## Density and volume per atom of crystals of space group P-6m2 that contain oxygen

This update covers 11 crystals of space group P-6m2 that contain oxygen, with the density and volume per atom of each calculated with PET-OMAD-S in UPET.

| crystal | density (g/cm³) | volume per atom (Å³) |
|---|---|---|
| TiSiO4 | 1.9 | 20.513 |
| LiO | 2.3 | 8.238 |
| SiGeO4 | 2.4 | 18.920 |
| HfSiO4 | 3.3 | 22.899 |
| Mg2ZnO3 | 4.0 | 11.163 |
| LaYO3 | 4.4 | 20.671 |
| LaYSc2O6 | 4.8 | 14.170 |
| MgVCu2O4 | 5.0 | 11.052 |
| Sc2InCuO4 | 5.1 | 13.420 |
| BaSrO2 | 5.8 | 18.324 |
| AlGaIn2O6 | 6.2 | 11.262 |

The volume per atom is largest for HfSiO4 and smallest for LiO, with values of 22.899 Å³ and 8.238 Å³. Put side by side, the density and volume per atom values show no clear pattern.

For reference, we obtain density by dividing the mean atomic mass (in u) by the volume per atom (in Å³) and multiplying by 1.6605, which gives g/cm³. The mean volume per atom is 20.777 Å³ among the 3 crystals that contain silicon and 13.537 Å³ among those that don't.